A table of density and volume per atom for crystals of space group P-4m2

Using VASP with PBE, I calculated the density and volume per atom of 12 crystals of space group P-4m2, and these are the values. Only the mean atomic mass is not a calculated quantity here, since it follows from the formula.

```json
[
  {"crystal": "B2SbAs", "density (g/cm³)": 5.62, "volume per atom (Å³)": 16.14, "mean atomic mass (u)": 54.58},
  {"crystal": "ZnCdSeS", "density (g/cm³)": 4.85, "volume per atom (Å³)": 24.72, "mean atomic mass (u)": 72.21},
  {"crystal": "Hf2Ni2SiGe", "density (g/cm³)": 9.69, "volume per atom (Å³)": 16.43, "mean atomic mass (u)": 95.85},
  {"crystal": "Zn3Sn2PbP6", "density (g/cm³)": 4.83, "volume per atom (Å³)": 23.66, "mean atomic mass (u)": 68.88},
  {"crystal": "AgInTe2", "density (g/cm³)": 5.67, "volume per atom (Å³)": 35.02, "mean atomic mass (u)": 119.47},
  {"crystal": "ScGaCdC2", "density (g/cm³)": 5.25, "volume per atom (Å³)": 15.88, "mean atomic mass (u)": 50.22},
  {"crystal": "Tl6BiSb5", "density (g/cm³)": 7.10, "volume per atom (Å³)": 39.82, "mean atomic mass (u)": 170.34},
  {"crystal": "KCrCuN2", "density (g/cm³)": 3.90, "volume per atom (Å³)": 15.54, "mean atomic mass (u)": 36.53},
  {"crystal": "ZrTiSe4", "density (g/cm³)": 5.48, "volume per atom (Å³)": 22.97, "mean atomic mass (u)": 75.83},
  {"crystal": "Ba3Cd2Bi3", "density (g/cm³)": 6.60, "volume per atom (Å³)": 39.73, "mean atomic mass (u)": 157.97},
  {"crystal": "ScInHgC2", "density (g/cm³)": 7.20, "volume per atom (Å³)": 17.73, "mean atomic mass (u)": 76.88},
  {"crystal": "Sc2AlInN4", "density (g/cm³)": 4.29, "volume per atom (Å³)": 13.91, "mean atomic mass (u)": 35.97}
]
```

The largest volume per atom I found is that of Tl6BiSb5 (39.82 Å³). The smallest volume per atom is that of Sc2AlInN4 (13.91 Å³). The volume per atom and the mean atomic mass tend to go together: a larger volume per atom mostly comes with a higher mean atomic mass. Compared with Hf2Ni2SiGe, ZnCdSeS has a larger volume per atom (24.72 Å³ against 16.43 Å³) and still a mean atomic mass that is lower (72.21 u against 95.85 u). For the 3 crystals that contain scandium, the volume per atom averages 15.84 Å³, while the others average 26.00 Å³.